Listed are 12 films that contain indium with their mean nearest-neighbour distance, electron affinity, surface energy and ionisation energy, as calculated by r2SCAN+rVV10 in the unnamed code.

| crystal | crystal structure | film | mean nearest-neighbour distance (Å) | electron affinity (eV) | surface energy (J/m²) | ionisation energy (eV) |
|---|---|---|---|---|---|---|
| ScInN2(110) | P4/mmm | 6.8 Å | 2.235 | 3.728 | 1.349 | 3.9 |
| GaInAs2(11-20) | P3m1 | 10.4 Å | 2.498 | 3.975 | 0.612 | 5.3 |
| In6SbAs2P3(10-10) | P31m | 19.2 Å | 2.576 | 4.148 | 0.647 | 5.0 |
| ZnInAsTe(11-20) | R3m | 8.6 Å | 2.516 | 3.880 | 0.564 | 5.3 |
| In2O3(11-20) | R-3c | 11.0 Å | 2.096 | 5.833 | 1.737 | 6.9 |
| InTlS2(100) | I4/mcm | 11.6 Å | 2.686 | 4.718 | 0.351 | 6.1 |
| InCuO2(11-20) | P6_3/mmc | 8.4 Å | 1.892 | 4.047 | 1.244 | 4.5 |
| InAgS2(110) | Pna2_1 | 10.6 Å | 2.419 | 4.918 | 0.658 | 6.1 |
| TaInO4(001) | P2/c | 10.3 Å | 1.935 | 3.718 | 1.746 | 7.1 |
| YSc2In2N5(010) | Imm2 | 9.2 Å | 2.261 | 2.696 | 1.275 | 4.1 |
| AlInCu2O4(10-10) | P-3m1 | 8.1 Å | 1.878 | 4.202 | 0.887 | 4.8 |
| InGaZnO4(11-20) | R3m | 8.4 Å | 1.937 | 4.370 | 1.440 | 6.2 |

A higher surface energy mostly goes with a smaller mean nearest-neighbour distance. One departure from this is found for In2O3(11-20) compared with AlInCu2O4(10-10). The surface energy is higher for In2O3(11-20) (1.737 J/m² against 0.887 J/m²), but the mean nearest-neighbour distance is larger (2.096 Å against 1.878 Å).